Below are band gaps for 18 crystals that contain oxygen. They come from calculations with HSE03, carried out in VASP. The crystal structures had been relaxed with PBEsol before these calculations. Unlike the other columns, the mean atomic mass is taken from the formula rather than calculated.

| crystal | band gap (eV) | mean atomic mass (u) |
|---|---|---|
| ZrHf2Si3O12 (P1) | 6.15 | 40.25 |
| Sc3GaO6 (R-3) | 5.86 | 30.06 |
| NaBrO3 (P2_13) | 5.84 | 30.18 |
| ZrHfO4 (P2_1/c) | 5.12 | 55.62 |
| Sc2Ti2O7 (C2/m) | 5.09 | 27.06 |
| SiGeN2O (P2_1) | 5.02 | 28.95 |
| SrCaZr2O6 (Fm-3m) | 4.64 | 40.61 |
| ZrSiN2O (Cc) | 4.46 | 32.66 |
| InI3O9 (P6_3) | 4.28 | 49.19 |
| NaTaO3 (R3c) | 3.88 | 50.39 |
| ZrTiSi2N4O2 (P1) | 3.85 | 28.33 |
| Ba2HfTiO6 (Pmm2) | 3.54 | 59.70 |
| KHf2BiO6 (P4/mmm) | 3.24 | 70.11 |
| ZrTiPb2O6 (Amm2) | 3.09 | 64.95 |
| BaSrTi2O6 (Fm-3m) | 2.96 | 41.67 |
| LaLuO3 (P-6m2) | 2.92 | 72.38 |
| PbSb2O6 (P-31m) | 2.91 | 60.75 |
| ScTaPb2O6 (P4/mmm) | 2.89 | 73.63 |

Of all entries, ZrHf2Si3O12 shows the largest band gap (6.15 eV) and ScTaPb2O6 the smallest (2.89 eV). Crystals with a higher mean atomic mass tend to have a smaller band gap, though not in every case. The tendency does not hold for ZrHfO4 and ZrTiSi2N4O2. Although ZrHfO4 has the higher mean atomic mass, 55.62 u compared with 28.33 u, its band gap of 5.12 eV is larger than the 3.85 eV of ZrTiSi2N4O2. Averaged over the 3 crystals that contain lead, the band gap is 2.96 eV. For the rest it is 4.46 eV. Although ZrHf2Si3O12 and SrCaZr2O6 share nearly the same mean atomic mass (40.25 u, 40.61 u), they differ clearly in band gap (6.15 eV, 4.64 eV).